# Computed minimum direct gaps in crystals with the rock-salt structure

In this table you will find 9 crystals with the rock-salt structure. I computed their minimum direct gaps with r2SCAN, running VASP 6.6.1. The geometries used here come from an earlier relaxation with PBEsol, which is a different method. The mean atomic mass is taken from the formula, so it is not a calculated result like the rest of the table.

```
crystal  mean atomic mass (u)  minimum direct gap (eV)
NaF                      21.0                    7.179
MgO                      20.2                    5.574
CsBr                    106.4                    5.014
MgS                      28.2                    4.738
CaS                      36.1                    3.588
SrS                      59.8                    3.314
CaTe                     83.8                    2.996
SrTe                    107.6                    2.812
InN                      64.4                    1.331
```

At one end of the range in minimum direct gap stands NaF with 7.179 eV, at the other InN with 1.331 eV. If I compare two crystals from the table, the one with the larger minimum direct gap more often than not has the lower mean atomic mass. Not every pair fits. For CsBr and SrS the minimum direct gap is 5.014 eV and 3.314 eV, the mean atomic mass 106.4 u and 59.8 u, so CsBr has the higher mean atomic mass in spite of its larger minimum direct gap.